Below are the density of states near the Fermi level and change in volume per atom of 17 point defects in crystals that contain silicon. All values were calculated with PBE, using VASP 6.6.1.

```
crystal   crystal structure                                           defect  DOS within 0.4 eV of the Fermi level (states/eV per atom)  change in volume (%)
PdPtSi2              Pmc2_1  25% Sn, +2.4% biaxial strain in the (010) plane                                                       0.28                 6.041
TiSiGe                   P2                                           25% Sc                                                       0.45                 3.823
Ti3TaSi4               Pmmm                                           25% As                                                       0.56                 3.499
NiIrSi2                Pmm2                                         8.33% Sn                                                       0.33                 3.132
TiPdSi2              P2_1/m                                         6.25% Sn                                                       0.47                 2.245
Co2NiSi6               Immm                                           25% Cu                                                       0.21                 2.208
VSi2                 P6_422                                         16.7% Ti                                                       0.43                 1.759
WSiC2                   R3m                                         14.3% Ga                                                       0.38                 1.567
TiNbSi4                F222                                         16.7% Zr                                                       0.28                 1.310
TiSi2                  Fddd                                         8.33% Hf                                                       0.36                 1.270
Pt3IrSi4                 Pm                                         12.5% Ga                                                       0.21                 0.862
CoPdSi4              P4/mmm                                         12.5% Cu                                                       0.25                 0.832
Ir2Si3                P-3m1                       Ge-doped, cell of 30 atoms                                                       0.25                 0.800
TiCoSi                P-62m                                         11.1% As                                                       0.77                 0.457
Al2Si                I4/mmm                       Ni-doped, cell of 27 atoms                                                       0.40                −0.103
HfSi2                  Fddd                       Ta-doped, cell of 36 atoms                                                       0.30                −0.910
Mn5Si3             P6_3/mcm                                           10% Co                                                       0.95                −1.816
```

Between the density of states near the Fermi level and the change in volume per atom there is no clear relation in this data.